Each row holds one of 13 crystals that contain arsenic, with its density and volume per atom as calculated by PBEsol in GPAW.

| crystal | density (g/cm³) | volume per atom (Å³) |
|---|---|---|
| Mn2AsCl (P3m1) | 3.9 | 23.3 |
| SrCd2As2 (P-3m1) | 6.1 | 25.0 |
| AlAsS4 (Cmmm) | 3.4 | 19.0 |
| Al3GaSb2As2 (Cmm2) | 4.4 | 25.9 |
| Na3SbAs2I2 (Fmm2) | 4.1 | 29.8 |
| Ta3As2P (Imm2) | 12.1 | 16.6 |
| Na3AsSe2S2 (P2_1) | 3.3 | 22.8 |
| GaNiAs (half-Heusler) | 7.4 | 15.2 |
| KAsF6 (R-3m) | 3.3 | 14.5 |
| GaBSbAs (Pmm2) | 5.7 | 20.3 |
| SrAs2S6 (P-31m) | 3.4 | 23.1 |
| AlGa3SbAs3 (Cm) | 5.0 | 24.3 |
| ScAlAsP (Pmn2_1) | 3.3 | 22.2 |

The mean density is 3.4 g/cm³ among the 3 crystals that contain sulfur and 5.5 g/cm³ among the others. Knowing the density of a crystal here tells little about its volume per atom. Density equals the mean atomic mass divided by the volume per atom. With mass in u and volume in Å³, multiplying by 1.6605 gives g/cm³.